**A table of minimum direct gaps for crystals that contain silicon**

Using G0W0@PBE as implemented in VASP 6.6.1, we computed the minimum direct gaps of 15 crystals that contain silicon, and the table shows them side by side. The atomic positions and cell shapes were taken from PBE relaxations done beforehand. One column stands apart: the mean atomic mass follows from the composition, not from the calculations.

| crystal | structure | minimum direct gap (eV) | mean atomic mass (u) |
|---|---|---|---|
| Si2Ge | C2/m | 0.9 | 42.9 |
| SiGe | P3m1 | 1.0 | 50.4 |
| Si7Ge | Pmm2 | 1.2 | 33.7 |
| Si3Ge | P-4m2 | 1.2 | 39.2 |
| Si7Ge | I-42m | 1.2 | 33.7 |
| Si3Ge | R3m | 1.7 | 39.2 |
| MoSiH2O6 | R-3 | 2.5 | 22.2 |
| Si5GeC6 | P3m1 | 4.0 | 23.8 |
| Hf2SiSnO8 | I-4m2 | 5.2 | 52.6 |
| MgZnSiGeO6 | R3 | 5.6 | 28.6 |
| SiC | zinc blende | 5.6 | 20.0 |
| Si3GeO8 | Immm | 6.0 | 23.7 |
| Sc2SiGeO7 | Cm | 7.1 | 27.5 |
| SiO2 | P6_422 | 8.8 | 20.0 |
| SiO2 | P3_121 | 9.1 | 20.0 |

No other crystal in the table reaches the minimum direct gap of SiO2 (P3_121), 9.1 eV, and none falls below that of Si2Ge, 0.9 eV. Where the minimum direct gap is larger, the mean atomic mass is usually lower. The rule does not hold for every pair. Hf2SiSnO8 has a larger minimum direct gap than Si7Ge (Pmm2) (5.2 eV against 1.2 eV), yet a higher mean atomic mass (52.6 u against 33.7 u).

Whether every crystal here can actually be made is a question these calculations cannot answer, and some are known only on paper.